The following 14 crystals that contain germanium were calculated with PBE. The program was Quantum ESPRESSO. The table shows their mean nearest-neighbour distance, effective hole mass, band gap and effective electron mass.

| crystal | structure | mean nearest-neighbour distance (Å) | hole mass (mₑ) | band gap (eV) | electron mass (mₑ) |
|---|---|---|---|---|---|
| ScInSiGeO7 | P1 | 1.7684 | 2.156 | 3.20 | 0.438 |
| ZrGeO4 | P2_1/c | 1.9468 | 1.993 | 2.39 | 0.503 |
| ZrHfTiGeO8 | Pmmm | 1.9837 | 1.909 | 1.51 | 0.403 |
| Ga2Ge2O7 | Fd-3m | 1.9325 | 1.590 | 0.86 | 0.171 |
| Si2GeSnO8 | Pmmm | 1.8431 | 1.553 | 1.90 | 0.295 |
| ZrHfSiGeO8 | I-4 | 1.7996 | 1.547 | 4.08 | 1.644 |
| SiGe3O8 | Cmmm | 1.8471 | 1.351 | 1.91 | 0.265 |
| SiGeO4 | I4_1md | 1.7980 | 1.321 | 2.73 | 0.326 |
| SiGe3S8 | C2 | 2.1963 | 0.872 | 1.58 | 0.642 |
| SiGe5N8 | R-3m | 1.9258 | 0.780 | 2.13 | 0.320 |
| ZrNiGe | half-Heusler | 2.5512 | 0.584 | 0.69 | 0.682 |
| Zr2NiPtGe2 | P-4m2 | 2.5885 | 0.478 | 0.40 | 0.753 |
| ZrPtGe | half-Heusler | 2.6840 | 0.377 | 1.19 | 1.122 |
| CsGeI3 | R3m | 3.0860 | 0.180 | 1.01 | 0.360 |

The mean nearest-neighbour distance and the effective hole mass tend to move in opposite directions. Where the mean nearest-neighbour distance is larger, the effective hole mass is mostly smaller. ZrGeO4 is an exception. Its mean nearest-neighbour distance is larger than that of SiGeO4 (1.9468 Å against 1.7980 Å). Yet its effective hole mass, 1.993 mₑ, is larger than that of SiGeO4, 1.321 mₑ. Among these crystals, the effective hole mass of ScInSiGeO7 is largest, namely 2.156 mₑ. That of CsGeI3 is smallest, namely 0.180 mₑ. The crystals ZrGeO4 and SiGe5N8 have almost equal mean nearest-neighbour distance (1.9468 Å and 1.9258 Å). Yet their effective hole mass is clearly different (1.993 mₑ and 0.780 mₑ). On average, the effective hole mass is 1.677 mₑ for the 8 crystals that contain oxygen, and 0.545 mₑ for the rest. Calculated with PBE, band gaps are usually too small relative to measurement.